# Elastic constant C44 and entropy at 298 K across crystals that contain rubidium

The elastic constant C44 and entropy at 298 K in this table came from PET-OMAD-S calculations run in UPET, one for each of the 17 crystals that contain rubidium.

| crystal | structure | C44 (GPa) | entropy at 298 K (J/(K·mol of atoms)) |
|---|---|---|---|
| RbBr | rock salt | 4.0 | 54.42 |
| RbF | rock salt | 11.2 | 40.53 |
| Rb3VO8 | I-42m | 11.5 | 27.53 |
| RbI | rock salt | 2.7 | 60.27 |
| RbCl | rock salt | 5.3 | 47.92 |
| RbBiS2 | R-3m | 26.1 | 40.83 |
| RbLiSe | P4/nmm | 11.8 | 37.93 |
| RbLaO2 | R-3m | 37.0 | 32.19 |
| RbI | CsCl type | 5.2 | 59.57 |
| RbCu4S3 | P4/mmm | 19.7 | 40.03 |
| RbZnF3 | cubic perovskite | 38.5 | 30.18 |
| RbLuS2 | R-3m | 27.5 | 38.33 |
| RbBi2 | cubic Laves | 12.9 | 58.99 |
| RbLiS | P4/nmm | 13.8 | 32.83 |
| Rb2PtC2 | P-3m1 | 5.1 | 37.98 |
| RbMgF3 | cubic perovskite | 47.7 | 25.71 |
| RbYS2 | R-3m | 26.8 | 34.86 |

For elastic constant C44, the range ran from 2.7 GPa for RbI (rock salt) up to 47.7 GPa for RbMgF3. We saw elastic constant C44 run against entropy at 298 K in the main, so that a higher entropy at 298 K usually went with a lower elastic constant C44. An exception we marked was RbLuS2. Its entropy at 298 K of 38.33 J/(K·mol of atoms) was higher than the 27.53 J/(K·mol of atoms) of Rb3VO8, but its elastic constant C44 of 27.5 GPa came out higher than the 11.5 GPa of Rb3VO8. RbLaO2 and RbLiS had nearly the same entropy at 298 K, 32.19 J/(K·mol of atoms) and 32.83 J/(K·mol of atoms), but clearly different elastic constants C44, 37.0 GPa and 13.8 GPa.